Using GPAW at the PBEsol level, the density and formation energy were obtained for 10 crystals of space group Cm that contain carbon. They are listed below. Unlike the other columns, the mean atomic mass comes directly from the formula.

```
crystal,mean atomic mass (u),density (g/cm³),formation energy (eV/atom)
GeC7,20,4.551,0.69
TaMoCN,76,12.034,-0.73
Ge5C3,50,5.760,0.60
Si5PbC6,35,5.056,0.15
Ge11C,68,5.376,0.20
Ta3W3C5,105,15.386,-0.31
SiGe2C,46,4.780,0.46
Ge5C7,37,5.556,0.98
Si6GeSn3C2,52,4.658,0.33
Ge9C,67,5.429,0.21
```

The formation energy ranges from −0.73 eV/atom for TaMoCN to 0.98 eV/atom for Ge5C7. There is a general tendency for the formation energy to decrease as the mean atomic mass increases. Ge5C3 and Si5PbC6 go against this: Ge5C3 has the higher mean atomic mass (50 u against 35 u), yet its formation energy is higher (0.60 eV/atom against 0.15 eV/atom). Splitting the table, the 7 crystals that contain germanium average 0.50 eV/atom in formation energy, while the others average −0.30 eV/atom.